## Density of states near the Fermi level and surface energy, computed for films with (11-20) faces

Values of density of states near the Fermi level and surface energy for 7 films with (11-20) faces are given below. They were computed with Quantum ESPRESSO using PBEsol.

<table>
<tr><th>crystal</th><th>crystal structure</th><th>film</th><th>DOS within 0.2 eV of the Fermi level (states/eV per atom)</th><th>surface energy (J/m²)</th></tr>
<tr><td>IrMo(11-20)</td><td>WC type</td><td>8.3 Å</td><td>1.095</td><td>3.42</td></tr>
<tr><td>WMoB4(11-20)</td><td>R3m</td><td>6.0 Å</td><td>0.419</td><td>3.30</td></tr>
<tr><td>TiAlN2(11-20)</td><td>P3m1</td><td>4.7 Å</td><td>0.442</td><td>1.81</td></tr>
<tr><td>AuPt(11-20)</td><td>WC type</td><td>7.0 Å</td><td>0.749</td><td>1.71</td></tr>
<tr><td>AlWN2(11-20)</td><td>P3m1</td><td>7.4 Å</td><td>0.179</td><td>1.53</td></tr>
<tr><td>ZnCdNF(11-20)</td><td>P3m1</td><td>8.5 Å</td><td>0.173</td><td>0.66</td></tr>
<tr><td>LiSn2As2(11-20)</td><td>R-3m</td><td>4.0 Å</td><td>0.275</td><td>0.60</td></tr>
</table>

Crystals with a higher surface energy tend to have a higher density of states near the Fermi level. WMoB4(11-20) and AuPt(11-20) do not follow this tendency. The surface energy of WMoB4(11-20) is higher (3.30 J/m² vs. 1.71 J/m²), yet its density of states near the Fermi level is lower than that of AuPt(11-20) (0.419 states/eV per atom vs. 0.749 states/eV per atom).